We calculated the mean nearest-neighbour distance and density of 6 crystals of space group Pmm2 with MEAM. The calculations used LAMMPS 22 Jul 2025. The table gives the results. Unlike the other columns, the mean atomic mass needs no calculation. The formula gives it.

```
crystal      mean nearest-neighbour distance (Å)  mean atomic mass (u)  density (g/cm³)
CoCu                                        2.51                  61.2             8.74
MnCo3                                       2.50                  57.9             8.60
MnFe2Co4Ni5                                 2.50                  58.0             8.57
Fe2Co3Ni                                    2.49                  57.9             8.47
FeCo                                        2.44                  57.4             8.32
MnFe3CoNi3                                  2.43                  57.2             8.27
```

CoCu has the largest mean nearest-neighbour distance, 2.51 Å. MnFe3CoNi3 has the smallest mean nearest-neighbour distance, 2.43 Å. Crystals with a larger mean nearest-neighbour distance tend to have a higher density.